### Calculated density of states near the Fermi level and distance to the site's neighbours of point defects in crystals that contain antimony

Listed below are 14 point defects in crystals that contain antimony, each with its density of states near the Fermi level and distance to the site's neighbours, all calculated with PBEsol as implemented in VASP.

```
crystal     crystal structure                                            defect  DOS within 0.4 eV of the Fermi level (states/eV per atom)  mean distance to neighbours (Å)
GaBSb2                    R3m                                          14.3% Sn                                                      0.240                             2.74
GaInSbP                  P3m1                                            25% Si                                                      0.166                             2.47
NiSbS                   P2_13                                          12.5% Pb                                                      0.458                             2.64
Al4SbAs2N                Pmm2                         P-doped, cell of 32 atoms                                                      0.102                             2.36
SnSb                rock salt                        In-doped, cell of 32 atoms                                                      0.481                             3.06
SrHfZn4Sb4               P2/m                                          12.5% In                                                      0.375                             3.01
Ga2SbP                    R3m                                          12.5% Cd                                                      0.154                             2.62
Ag3Sb                    Pmm2                                          16.7% Zn                                                      0.316                             2.97
MgAgSb           half-Heusler                        Si-doped, cell of 24 atoms                                                      0.156                             2.64
Ga3Sb2P                  P3m1                                          16.7% Ge                                                      0.237                             2.56
PtBiSb                     R3                                          12.5% In                                                      0.357                             2.80
NaZnSb                 P4/nmm                        Ag-doped, cell of 24 atoms                                                      0.161                             2.82
Sb                       R-3m  6.25% Pb, −1% biaxial strain in the (0001) plane                                                      0.280                             3.13
Ti3Sb                   Pm-3n                        Sn-doped, cell of 32 atoms                                                      1.476                             2.90
```

In general, the density of states near the Fermi level increases with the distance to the site's neighbours, although the correspondence is not strict. Sb with 6.25% Pb departs from this tendency. Its distance to the site's neighbours is larger than that of NiSbS with 12.5% Pb (3.13 Å against 2.64 Å), yet its density of states near the Fermi level is lower (0.280 states/eV per atom against 0.458 states/eV per atom). The density of states near the Fermi level is highest for Sn-doped Ti3Sb, at 1.476 states/eV per atom, and lowest for P-doped Al4SbAs2N, at 0.102 states/eV per atom.